**Calculated density of states near the Fermi level and formation energy for crystals that contain tantalum**

Listed below are 8 crystals that contain tantalum together with their density of states near the Fermi level and formation energy. All values were obtained from PBE calculations performed in VASP.

```
crystal                    DOS within 0.2 eV of the Fermi level (states/eV per atom)  formation energy (eV/atom)
Ta2NbSi3Ge3 (C2)                                                                 0.4                      -0.356
TaAl2Ru3 (P4/mmm)                                                                0.4                      -0.660
TaNb4 (Fmmm)                                                                     1.5                      -0.003
TaWGe2 (R-3m)                                                                    0.9                       0.500
Ta3W3N4 (P4mm)                                                                   0.3                      -0.642
TaHgO3 (cubic perovskite)                                                        0.3                      -1.843
TaMo3As4 (P-6m2)                                                                 0.4                      -0.297
TaNbNi6 (Pmm2)                                                                   0.6                      -0.337
```

Of the crystals listed, TaWGe2 has the highest formation energy (0.500 eV/atom) and TaHgO3 the lowest (-1.843 eV/atom). As a tendency, the density of states near the Fermi level is higher for crystals whose formation energy is higher. TaWGe2 and TaNb4 run against the tendency: with a formation energy of 0.500 eV/atom against -0.003 eV/atom, TaWGe2 has the higher formation energy, whereas its density of states near the Fermi level, 0.9 states/eV per atom against 1.5 states/eV per atom, is lower.